## Exercise: formation energy and Poisson's ratio across crystals of two elements

In this exercise we work with 13 crystals of two elements, whose formation energy and Poisson's ratio were computed at the optB88-vdW level in SIESTA 5.4.2.

```
crystal               formation energy (eV/atom)  Poisson's ratio
CdTe (wurtzite)                          -0.3812            0.377
Mg2Sn (antifluorite)                     -0.2251            0.212
HgTe (NiAs type)                         -0.0861            0.419
TiPt3 (Cu3Au type)                       -0.8764            0.304
NaCu2 (cubic Laves)                       0.0433            0.270
AlN (zinc blende)                        -1.8183            0.239
IrPb (P6/mmm)                             0.4038            0.341
IrO2 (I4_1/amd)                          -0.8222            0.346
CdO (rock salt)                          -1.3467            0.329
TiZn3 (Cu3Au type)                       -0.2186            0.289
HgTe (wurtzite)                          -0.1703            0.398
Cu2O (Pn-3m)                             -0.4907            0.483
AlCo (CsCl type)                         -0.6137            0.253
```

Reading down the column, Cu2O has the highest Poisson's ratio, 0.483, and Mg2Sn the lowest, 0.212. If the crystals are sorted by formation energy, the Poisson's ratio column does not follow in any clear way. Averaged over the 3 crystals that contain tellurium, the Poisson's ratio comes to 0.398, compared with 0.307 for the rest.